The table below lists the mean nearest-neighbour distance, bulk modulus, Debye temperature and density of 12 crystals that contain cobalt, which I calculated with PET-OMat-S in UPET.

<table>
<tr><th>crystal</th><th>mean nearest-neighbour distance (Å)</th><th>bulk modulus (GPa)</th><th>elastic Debye temperature (K)</th><th>density (g/cm³)</th></tr>
<tr><td>CoRu4 (P-3m1)</td><td>2.5973</td><td>265.76</td><td>513</td><td>11.6</td></tr>
<tr><td>Fe3CoNiPt (P4mm)</td><td>2.5101</td><td>185.18</td><td>362</td><td>10.8</td></tr>
<tr><td>Fe4Co2NiPt (C2/m)</td><td>2.5315</td><td>154.49</td><td>357</td><td>10.3</td></tr>
<tr><td>TaMnAlCo (F-43m)</td><td>2.5705</td><td>206.79</td><td>492</td><td>10.2</td></tr>
<tr><td>CoNi3Pt4Si8 (Pm)</td><td>2.3415</td><td>170.54</td><td>381</td><td>9.4</td></tr>
<tr><td>InCo2Ni (I4/mmm)</td><td>2.6220</td><td>149.84</td><td>317</td><td>9.2</td></tr>
<tr><td>Mn2CoCuGeSn (P-6m2)</td><td>2.4849</td><td>105.67</td><td>282</td><td>8.3</td></tr>
<tr><td>CoNi2PdB4 (Pm)</td><td>1.9645</td><td>250.28</td><td>557</td><td>7.8</td></tr>
<tr><td>FeCoSiGe (P4mm)</td><td>2.4264</td><td>170.51</td><td>330</td><td>7.8</td></tr>
<tr><td>CoNiSn8 (C222)</td><td>2.7098</td><td>53.13</td><td>226</td><td>7.7</td></tr>
<tr><td>AlCoCu2 (R-3m)</td><td>2.5547</td><td>138.59</td><td>371</td><td>7.1</td></tr>
<tr><td>Al8Co3Ni (Pm-3m)</td><td>2.4485</td><td>112.58</td><td>446</td><td>4.1</td></tr>
</table>

There is a general tendency for the bulk modulus to be higher when the Debye temperature is higher. This does not hold for Al8Co3Ni and FeCoSiGe. Although the Debye temperature of Al8Co3Ni is higher (446 K compared with 330 K), its bulk modulus of 112.58 GPa is lower than the 170.51 GPa of FeCoSiGe. The comparison of AlCoCu2 with Fe4Co2NiPt gives another exception. The Debye temperature of AlCoCu2, 371 K, is higher than the 357 K of Fe4Co2NiPt, whereas the bulk modulus of AlCoCu2, 138.59 GPa, is lower than the 154.49 GPa of Fe4Co2NiPt. In this set, the Debye temperature is highest for CoNi2PdB4 and lowest for CoNiSn8. Whether all of these crystals can be prepared is not something these calculations show. Several exist only as hypothetical structures.